For 14 point defects in crystals that contain sulfur, the distance to the site's neighbours, maximum gap near the Fermi level and change in volume per atom were computed with rVV10. The program used was the unnamed code. The table summarises the results.

| crystal | crystal structure | defect | mean distance to neighbours (Å) | max. gap near the Fermi level (eV) | change in volume (%) |
|---|---|---|---|---|---|
| Bi2Sb2Te5S | Cm | Pb-doped, cell of 30 atoms | 3.248 | 0.221 | 0.32 |
| BiS2 | C2/m | Pb-doped, cell of 36 atoms | 2.971 | 0.895 | −0.08 |
| Bi2S2O | Cmme | As-doped, cell of 30 atoms | 2.926 | 0.428 | 0.81 |
| GeS | Pnma | Sb-doped, cell of 32 atoms | 2.643 | 0.818 | 0.08 |
| SnS2 | CdI2 type | Zr-doped, cell of 27 atoms | 2.616 | 0.668 | 0.34 |
| WMoS4 | Cm | As-doped, cell of 36 atoms | 2.580 | 0.730 | −0.04 |
| Mo2SBr2 | Cmcm | Se-doped, cell of 30 atoms | 2.580 | 0.852 | −1.35 |
| WMo3S8 | Imm2 | Sb-doped, cell of 24 atoms | 2.574 | 0.331 | 4.07 |
| MoS2 | R3m | 12.5% As | 2.571 | 0.513 | −0.28 |
| Sn2SeS | Pmn2_1 | 6.25% Al | 2.533 | 0.587 | −1.79 |
| HfS2 | CdI2 type | Ru-doped, cell of 27 atoms | 2.476 | 0.892 | −2.31 |
| SiS2 | CdI2 type | Ga-doped, cell of 27 atoms | 2.452 | 1.116 | 1.09 |
| Al3Ga5Se4S4 | P3m1 | P-doped, cell of 48 atoms | 2.343 | 0.353 | −0.14 |
| Sb2S3 | Pnma | Ni-doped, cell of 40 atoms | 2.339 | 0.403 | −1.00 |

Among these crystals, the maximum gap near the Fermi level is largest for Ga-doped SiS2 and smallest for Pb-doped Bi2Sb2Te5S, with values of 1.116 eV and 0.221 eV respectively. Knowing the change in volume per atom of a crystal in this table does not allow a reliable guess at its maximum gap near the Fermi level.